# A table of crystals of space group P3m1 with elastic constant C12 and mean nearest-neighbour distance

This table lists 14 crystals of space group P3m1. For each one it gives the elastic constant C12 and mean nearest-neighbour distance. All values were calculated with SevenNet-l3i5 in SevenNet 0.13.0.

\begin{tabular}{lrr}
\hline
crystal & C12 (GPa) & mean nearest-neighbour distance (Å) \\
\hline
CuAuSnBi & 67 & 2.74 \\
NiAuSn2 & 81 & 2.64 \\
Zn4Te3Se & 38 & 2.61 \\
AlCo2Ag2Bi & 72 & 2.53 \\
Si7Sn5 & 38 & 2.52 \\
Mg2SeS & 41 & 2.51 \\
CoNiSbAs & 108 & 2.46 \\
Al6CoCu2Ag & 95 & 2.45 \\
TiAl2Mo3C2 & 109 & 2.28 \\
YScGaN3 & 145 & 2.26 \\
LaSc2BiO6 & 140 & 2.21 \\
Zr3VMo2N6 & 223 & 2.21 \\
ZrHfSiN3 & 130 & 2.09 \\
YAlO3 & 114 & 1.97 \\
\hline
\end{tabular}

The mean nearest-neighbour distance runs from 1.97 Å for YAlO3 up to 2.74 Å for CuAuSnBi. The mean nearest-neighbour distance and the elastic constant C12 mostly pull in opposite directions. The crystals with the larger mean nearest-neighbour distance tend to have the lower elastic constant C12. Here's an exception. The mean nearest-neighbour distance of NiAuSn2, 2.64 Å, is larger than the 2.52 Å of Si7Sn5. Even so, the elastic constant C12 of NiAuSn2 is higher: 81 GPa, where Si7Sn5 has 38 GPa.